Computed distance to the site's neighbours and change in volume per atom for selenium-doped crystals

For 12 selenium-doped crystals, we calculated the distance to the site's neighbours and change in volume per atom with PET-OMat-S, using UPET, and the results are collected in the table below.

| crystal | crystal structure | defect | mean distance to neighbours (Å) | change in volume (%) |
|---|---|---|---|---|
| AlGaSbAs | R3m | Se-doped, +2% biaxial strain in the (0001) plane, cell of 28 atoms | 2.671 | 0.335 |
| Cs3RbBr4 | Im-3m | Se-doped, cell of 32 atoms | 3.712 | 0.188 |
| WP2 | Cmc2_1 | Se-doped, cell of 36 atoms | 2.300 | 0.862 |
| ZnAg2SiS4 | Pc | Se-doped, cell of 32 atoms | 2.534 | 0.940 |
| Cs2TiPS | Pmmm | Se-doped, cell of 25 atoms | 2.766 | 1.810 |
| AlN | wurtzite | Se-doped, cell of 48 atoms | 2.306 | 2.999 |
| Ba3SiO5 | I4/mcm | Se-doped, cell of 36 atoms | 2.256 | 6.009 |
| BaPd2P2 | Fmmm | Se-doped, cell of 30 atoms | 2.566 | 0.709 |
| CuAgAs2Te2 | Pmn2_1 | Se-doped, cell of 24 atoms | 2.592 | -1.481 |
| GaP | I-4m2 | Se-doped, +2.4% biaxial strain in the (001) plane, cell of 32 atoms | 2.579 | 0.821 |
| AlIn2PN2 | P3m1 | Se-doped, cell of 36 atoms | 2.530 | 0.984 |
| SrAl4O7 | C2/c | Se-doped, cell of 24 atoms | 2.383 | 5.104 |

There is a broad tendency for the change in volume per atom to be smaller in crystals whose distance to the site's neighbours is larger. The trend does not hold for Se-doped Cs2TiPS and Se-doped BaPd2P2. Although the distance to the site's neighbours of Se-doped Cs2TiPS, 2.766 Å, is larger than that of Se-doped BaPd2P2, 2.566 Å, its change in volume per atom is larger, at 1.810 % against 0.709 %.

Se-doped WP2 and Se-doped Ba3SiO5 have nearly the same distance to the site's neighbours (2.300 Å and 2.256 Å), but their change in volume per atom differs clearly, at 0.862 % and 6.009 %. The values of the change in volume per atom span from -1.481 %, found for Se-doped CuAgAs2Te2, to 6.009 %, found for Se-doped Ba3SiO5.